### Calculated minimum optical phonon frequency and mean nearest-neighbour distance of crystals that contain ruthenium

For each of 12 crystals that contain ruthenium the table gives minimum optical phonon frequency and mean nearest-neighbour distance from PBE calculations run in GPAW 26.7.0.

| crystal | min. optical phonon at Γ (cm⁻¹) | mean nearest-neighbour distance (Å) |
|---|---|---|
| RuAsP (Pmn2_1) | 129.5 | 2.362 |
| NiRuSi (half-Heusler) | 211.9 | 2.389 |
| RuSe2 (Pa-3) | 131.2 | 2.494 |
| LiCrRu2 (Heusler) | 100.3 | 2.525 |
| NiRuGe2 (P4/mmm) | 94.2 | 2.585 |
| NiRu (P4/mmm) | 177.0 | 2.596 |
| RuWSi2 (Heusler) | 105.6 | 2.602 |
| V2RuW (Heusler) | 196.6 | 2.637 |
| AlRu2Mo (Heusler) | 139.7 | 2.648 |
| IrRu (WC type) | 161.5 | 2.687 |
| IrRu (P4/mmm) | 149.8 | 2.710 |
| ScHfRu2 (P4/mmm) | 111.2 | 2.788 |

No crystal in the table exceeds ScHfRu2 in mean nearest-neighbour distance (2.788 Å), and none falls below RuAsP (2.362 Å). Here the mean nearest-neighbour distance gives no clear indication of the minimum optical phonon frequency.